## Minimum direct gap, volume per atom and lattice parameter c across crystals of space group I-42m that contain tellurium

For 7 crystals of space group I-42m that contain tellurium, I ran PBEsol calculations in Quantum ESPRESSO 7.5 and collected the minimum direct gap, volume per atom and lattice parameter c in the table below.

```
crystal     minimum direct gap (eV)  volume per atom (Å³)  c (Å)
ZnCu2SiTe4                     0.23                 26.13  11.81
CdCu2SiTe4                     0.35                 27.45  11.79
CaCu2SiTe4                     1.17                 28.87  11.00
MgZn3Te4                       1.43                 29.26  12.31
Li2CdGeTe4                     0.75                 30.20  12.45
CdAg2SiTe4                     0.21                 30.69  12.51
AlCd2AgTe4                     0.85                 32.03  12.54
```

The lattice parameter c ranges from 11.00 Å for CaCu2SiTe4 up to 12.54 Å for AlCd2AgTe4. There is a tendency for the lattice parameter c to be larger where the volume per atom is larger. The trend breaks for CaCu2SiTe4 and ZnCu2SiTe4. Although CaCu2SiTe4 has the larger volume per atom of the two (28.87 Å³ and 26.13 Å³), its lattice parameter c is smaller, at 11.00 Å against 11.81 Å. The mean lattice parameter c is 11.53 Å among the 3 crystals that contain copper and 12.45 Å among the others.